# Crystals of space group P-3m1: calculated band gaps

The table below collects the calculated band gaps of 16 crystals of space group P-3m1, obtained with LDA in ABINIT. Before these calculations, the structures were relaxed with another method, r2SCAN. Mean atomic masses are taken from the formula rather than from the calculations.

\begin{tabular}{lrr}
\hline
crystal & band gap (eV) & mean atomic mass (u) \\
\hline
Ti2CN & 0.0 & 30 \\
Li2SnN2 & 2.1 & 32 \\
Zr2CN4 & 2.0 & 36 \\
Al3Cu2 & 0.0 & 42 \\
Li2HfN2 & 1.8 & 44 \\
Al2InNi3 & 0.0 & 57 \\
GaCu2BiO4 & 0.6 & 59 \\
K2PtC2 & 0.9 & 59 \\
Hf2CN4 & 2.4 & 61 \\
YIn5N6 & 0.4 & 62 \\
TaCrAlC & 0.0 & 68 \\
Rb2PtC2 & 1.0 & 78 \\
GaAu2BiO4 & 0.2 & 92 \\
Cs2PtC2 & 1.2 & 97 \\
Rb2AgI3 & 2.1 & 110 \\
Cu2Pt3 & 0.0 & 142 \\
\hline
\end{tabular}

Here the band gap and the mean atomic mass appear to vary independently of each other. Down the series K2PtC2 0.9 eV, Rb2PtC2 1.0 eV, Cs2PtC2 1.2 eV, the band gap rises at each step. For the 3 crystals that contain aluminium, the band gap averages 0.0 eV, whereas the other crystals average 1.1 eV.

With LDA, calculated band gaps usually fall below the measured values.